Calculated volume per atom and density for a set of crystals that contain hydrogen

The following table summarizes calculated volume per atom and density for 14 crystals that contain hydrogen. The calculations employed PBE as implemented in VASP 6.6.1. Unlike the other columns, the mean atomic mass is determined by the formula alone and not by the calculations.

| crystal | structure | volume per atom (Å³) | mean atomic mass (u) | density (g/cm³) |
|---|---|---|---|---|
| ScH5 | P-43m | 7.97 | 8.33 | 1.74 |
| TlSnH3 | F-43m | 16.30 | 65.22 | 6.64 |
| Ti3ZnH | Pm-3m | 13.26 | 42.00 | 5.26 |
| TaH4 | R-3m | 9.14 | 37.00 | 6.72 |
| BeH2 | I-43m | 10.20 | 3.68 | 0.60 |
| Bi3H2 | R-3m | 21.97 | 125.79 | 9.51 |
| NaH8 | Pm-3m | 7.07 | 3.45 | 0.81 |
| Mg3H2 | R-3c | 13.65 | 14.99 | 1.82 |
| GaSnH3 | P4/mmm | 11.98 | 38.29 | 5.31 |
| Hf2H3 | R32 | 10.10 | 72.00 | 11.84 |
| CdH2 | R-3m | 13.85 | 38.14 | 4.57 |
| HfH8 | I4/mmm | 5.48 | 20.73 | 6.28 |
| NaH | wurtzite | 17.18 | 12.00 | 1.16 |
| MgH2 | cubic Laves | 8.74 | 8.77 | 1.67 |

Among the crystals considered, Hf2H3 has the highest density (11.84 g/cm³), while BeH2 has the lowest (0.60 g/cm³). With some exceptions, the crystals with a higher density also show a higher mean atomic mass. A counterexample is given by TaH4 and Ti3ZnH. With a density of 6.72 g/cm³, TaH4 exceeds Ti3ZnH (5.26 g/cm³) in this respect, but its mean atomic mass, 37.00 u, is lower than the 42.00 u found for Ti3ZnH. The lower density of Ti3ZnH relative to TaH4, despite its heavier atoms, follows from the volume per atom: 13.26 Å³ for Ti3ZnH against 9.14 Å³ for TaH4. Another deviation is found for ScH5 relative to NaH. Despite a higher density (1.74 g/cm³ versus 1.16 g/cm³), ScH5 has a mean atomic mass of 8.33 u, which is lower than the 12.00 u obtained for NaH. For NaH the volume per atom is 17.18 Å³, whereas for ScH5 it is 7.97 Å³. This difference outweighs the heavier atoms of NaH, which is consequently the less dense crystal.